Calculated distance to the site's neighbours and change in volume per atom of point defects in crystals that contain oxygen

Set: 11 point defects in crystals that contain oxygen. Quantities: distance to the site's neighbours and change in volume per atom. Source: SevenNet-0 calculations in SevenNet.

\begin{tabular}{lrrrr}
\hline
crystal & crystal structure & defect & mean distance to neighbours (Å) & change in volume (\%) \\
\hline
TiNi2O4 & spinel & 25\% Al & 1.8255 & -2.098 \\
BaSnO3 & cubic perovskite & Ga-doped, cell of 40 atoms & 2.0638 & -1.082 \\
GeFe2O4 & spinel & Cu-doped, cell of 28 atoms & 1.9855 & -0.586 \\
Mg2Hf3O8 & P6\_3mc & Cu-doped, cell of 26 atoms & 2.1351 & -0.039 \\
RuO2 & P4\_2/mnm & N-doped, cell of 24 atoms & 1.9050 & 0.552 \\
MgO & rock salt & Re-doped, cell of 54 atoms & 2.2286 & 0.851 \\
ZrHfSi2O8 & I-4m2 & Ge-doped, cell of 48 atoms & 1.7511 & 0.984 \\
MnHO2 & P2\_1/c & F-doped, cell of 32 atoms & 1.5970 & 1.606 \\
MgZn5O6 & P31m & F-doped, cell of 36 atoms & 2.2109 & 1.654 \\
Nb2O5 & Pbam & N-doped, cell of 28 atoms & 1.8402 & 2.767 \\
Rb2K2Br2O & Imm2 & 25\% Ba & 2.2542 & 6.230 \\
\hline
\end{tabular}

No clear trend links the change in volume per atom to the distance to the site's neighbours here. Distance to the site's neighbours: 2.2286 Å for Re-doped MgO, 2.2542 Å for Rb2K2Br2O with 25% Ba. Change in volume per atom: 0.851 % and 6.230 %. Close in the first, clearly apart in the second. Split the table by whether the crystals contain magnesium. The 3 that do have a mean distance to the site's neighbours of 2.1915 Å. The others have 1.9028 Å.